Below are mean nearest-neighbour distance and maximum atomic spin moment of 6 crystals of four elements. All values come from PBE calculations in ABINIT. These results say nothing about whether each crystal can be made, and some of them exist only as calculated structures.

```
crystal    structure  mean nearest-neighbour distance (Å)  max. spin moment of an atom (μB)
CrInCN        P4/mmm                               2.2561                             2.613
FeH4Cl2O2       C2/m                               1.3781                             3.489
AlCoCuIr       F-43m                               2.5440                             0.987
AlCoNiIr       F-43m                               2.5324                             1.326
NiH4Cl2O2       C2/m                               1.3780                             1.550
AlCoAgIr       F-43m                               2.6447                             1.222
```

The maximum atomic spin moment is largest for FeH4Cl2O2, at 3.489 μB, and smallest for AlCoCuIr, at 0.987 μB. The mean nearest-neighbour distance and the maximum atomic spin moment largely run against each other: a larger mean nearest-neighbour distance usually comes with a smaller maximum atomic spin moment. CrInCN departs from this. Its mean nearest-neighbour distance is larger than that of NiH4Cl2O2 (2.2561 Å against 1.3780 Å), yet its maximum atomic spin moment is larger (2.613 μB against 1.550 μB).